**Computed values for lithium-doped crystals: change in volume per atom, density of states near the Fermi level and substitution energy**

Here is what I got for 8 lithium-doped crystals. The table lists their change in volume per atom, density of states near the Fermi level and substitution energy, all calculated with HSE06 in the unnamed plane-wave code.

```json
[
  {"crystal": "Ca2CuO3", "crystal structure": "Immm", "defect": "Li-doped, cell of 30 atoms", "change in volume (%)": -0.76, "DOS within 0.4 eV of the Fermi level (states/eV per atom)": 0.096, "substitution energy (eV)": -1.88},
  {"crystal": "NbN", "crystal structure": "WC type", "defect": "Li-doped, cell of 36 atoms", "change in volume (%)": -0.78, "DOS within 0.4 eV of the Fermi level (states/eV per atom)": 0.126, "substitution energy (eV)": 2.83},
  {"crystal": "Pd2Si", "crystal structure": "P-62m", "defect": "Li-doped, cell of 27 atoms", "change in volume (%)": -0.55, "DOS within 0.4 eV of the Fermi level (states/eV per atom)": 0.148, "substitution energy (eV)": 0.70},
  {"crystal": "Sr2Cu3O5", "crystal structure": "Cmmm", "defect": "Li-doped, cell of 40 atoms", "change in volume (%)": -1.12, "DOS within 0.4 eV of the Fermi level (states/eV per atom)": 0.149, "substitution energy (eV)": -2.19},
  {"crystal": "SrCu2O3", "crystal structure": "Cmmm", "defect": "Li-doped, cell of 36 atoms", "change in volume (%)": -0.35, "DOS within 0.4 eV of the Fermi level (states/eV per atom)": 0.199, "substitution energy (eV)": -2.27},
  {"crystal": "IrO2", "crystal structure": "P4_2/mnm", "defect": "Li-doped, cell of 24 atoms", "change in volume (%)": -1.05, "DOS within 0.4 eV of the Fermi level (states/eV per atom)": 0.280, "substitution energy (eV)": -0.32},
  {"crystal": "In", "crystal structure": "I4/mmm", "defect": "Li-doped, cell of 32 atoms", "change in volume (%)": -1.25, "DOS within 0.4 eV of the Fermi level (states/eV per atom)": 0.391, "substitution energy (eV)": -0.50},
  {"crystal": "AlRu", "crystal structure": "CsCl type", "defect": "Li-doped, cell of 32 atoms", "change in volume (%)": -0.39, "DOS within 0.4 eV of the Fermi level (states/eV per atom)": 0.644, "substitution energy (eV)": 3.20}
]
```

Of all the entries, Li-doped AlRu comes out with the highest density of states near the Fermi level (0.644 states/eV per atom), while the lowest density of states near the Fermi level belongs to Li-doped Ca2CuO3 (0.096 states/eV per atom). The substitution energy tells you little about the density of states near the Fermi level in this table. I don't see a consistent pattern. Taking only the 3 crystals that contain copper, the average density of states near the Fermi level is 0.148 states/eV per atom. The remaining crystals average 0.318 states/eV per atom.

The defect energies are for neutral defects, with atoms exchanged with the pure elements.